**Calculated density of states near the Fermi level and degree of spin polarisation near the Fermi level of crystals of space group P4/mmm that contain oxygen**

The table lists the density of states near the Fermi level and degree of spin polarisation near the Fermi level of 19 crystals of space group P4/mmm that contain oxygen, calculated with r2SCAN in VASP. The calculations used structures previously relaxed with PBEsol.

| crystal | DOS within 0.2 eV of the Fermi level (states/eV per atom) | degree of spin polarisation (%) |
|---|---|---|
| La2TiNiO6 | 0.06 | 43.1 |
| TaFePb2O6 | 0.10 | 55.3 |
| Ba2TiRuO6 | 0.14 | 75.2 |
| BaYMn2O5 | 0.15 | 38.3 |
| La2AlRuO6 | 0.17 | 87.4 |
| Sr2RuSnO6 | 0.17 | 90.7 |
| Sr2ZrRuO6 | 0.18 | 90.0 |
| VMn2FeO6 | 0.22 | 31.6 |
| ZrRuPb2O6 | 0.23 | 91.0 |
| La2AlFeO6 | 0.23 | 52.8 |
| MnFePb2O6 | 0.25 | 77.4 |
| ScRuBi2O6 | 0.27 | 67.7 |
| LaFe2BiO6 | 0.35 | 48.2 |
| CsGaRe2O6 | 0.40 | 4.1 |
| SrZrFe2O6 | 0.45 | 51.2 |
| CoRuBi2O6 | 0.48 | 71.2 |
| ScFe2BiO6 | 0.48 | 56.6 |
| LaEuNi2O6 | 0.52 | 92.7 |
| BaCaCr2O6 | 0.66 | 100.0 |

The degree of spin polarisation near the Fermi level varies without clear dependence on the density of states near the Fermi level in this table. The density of states near the Fermi level ranges from 0.06 states/eV per atom for La2TiNiO6 to 0.66 states/eV per atom for BaCaCr2O6.